The values in the table are the minimum optical phonon frequency, density of states at the Fermi level and volume per atom of 6 crystals that contain gold, each calculated with PBE in the unnamed plane-wave code.

| crystal | min. optical phonon at Γ (cm⁻¹) | DOS at the Fermi level (states/eV per atom) | volume per atom (Å³) |
|---|---|---|---|
| Mn6GaAuC2 (P4/mmm) | 91.79 | 0.6 | 11.901 |
| Ni2AuSn (Heusler) | 125.19 | 0.6 | 14.920 |
| AgAuPd2 (C2/m) | 78.06 | 0.6 | 16.498 |
| LuZrAu4 (C2/m) | 67.53 | 0.2 | 19.648 |
| NaAu2 (cubic Laves) | 55.23 | 0.2 | 20.861 |
| AuSn (NiAs type) | 48.30 | 0.3 | 23.875 |

The minimum optical phonon frequency ranged from 48.30 cm⁻¹ for AuSn to 125.19 cm⁻¹ for Ni2AuSn. Where the volume per atom was larger, the minimum optical phonon frequency was usually lower. The tendency did not hold for Ni2AuSn and Mn6GaAuC2. Although Ni2AuSn had the larger volume per atom, 14.920 Å³ against 11.901 Å³, its minimum optical phonon frequency was higher (125.19 cm⁻¹ against 91.79 cm⁻¹). Densities calculated with PBE usually fall slightly below measured ones, since the volumes come out slightly too large.